# Density of states near the Fermi level and distance to the site's neighbours of tin-doped crystals

The table lists the density of states near the Fermi level and distance to the site's neighbours of 8 tin-doped crystals, calculated with PBE in Quantum ESPRESSO 7.5.

| crystal | crystal structure | defect | DOS within 0.4 eV of the Fermi level (states/eV per atom) | mean distance to neighbours (Å) |
|---|---|---|---|---|
| TiN | rock salt | Sn-doped, cell of 32 atoms | 0.39 | 2.165 |
| Co | fcc | Sn-doped, cell of 27 atoms | 1.08 | 2.606 |
| RuSi | CsCl type | Sn-doped, cell of 32 atoms | 0.17 | 2.641 |
| CaPd2Ge2 | I4/mmm | Sn-doped, cell of 25 atoms | 0.48 | 2.708 |
| In3Sb2P | P3m1 | Sn-doped, cell of 24 atoms | 0.13 | 2.797 |
| Nb | bcc | Sn-doped, cell of 32 atoms | 1.25 | 2.925 |
| Ta3Sb | Pm-3n | Sn-doped, cell of 32 atoms | 0.51 | 2.968 |
| Cd | hcp | Sn-doped, +2% biaxial strain in the (0001) plane, cell of 36 atoms | 0.37 | 3.189 |

Sn-doped Cd has the largest distance to the site's neighbours (3.189 Å), while Sn-doped TiN has the smallest distance to the site's neighbours (2.165 Å). The data show no evident relation between the distance to the site's neighbours and the density of states near the Fermi level. With distance to the site's neighbours values of 2.606 Å and 2.641 Å, Sn-doped Co and Sn-doped RuSi are nearly matched, while their density of states near the Fermi level values of 1.08 states/eV per atom and 0.17 states/eV per atom are not.